Below are band gap and effective hole mass of 12 crystals of three elements, calculated with GLLB-SC using GPAW 26.7.0. The structures were relaxed with rev-vdW-DF2 beforehand.

| crystal | structure | band gap (eV) | hole mass (mₑ) |
|---|---|---|---|
| Ge2TeSe | Pmc2_1 | 0.8 | 0.310 |
| CdPb5S6 | Cmm2 | 1.1 | 0.316 |
| Sc2Ge2Se5 | P-3m1 | 1.3 | 0.459 |
| B6PN5 | R32 | 3.4 | 0.561 |
| BSbN2 | P-3m1 | 2.6 | 0.573 |
| WMoS4 | P-6m2 | 1.4 | 0.760 |
| Ge2BrN | Pmn2_1 | 1.4 | 0.796 |
| Mo2SeS3 | Cm | 1.3 | 0.830 |
| CdPbSe2 | R3m | 2.1 | 0.869 |
| ZrPtS4 | P-3m1 | 1.0 | 0.901 |
| MoTeSe | P6_3mc | 1.1 | 1.156 |
| Ga2PCl | P-6m2 | 2.0 | 2.057 |

The largest band gap belongs to B6PN5 (3.4 eV) and the smallest to Ge2TeSe (0.8 eV). There is no clear relation between the band gap and the effective hole mass in this table. For the 3 entries that contain nitrogen, the band gap averages 2.5 eV. The remaining ones average 1.3 eV.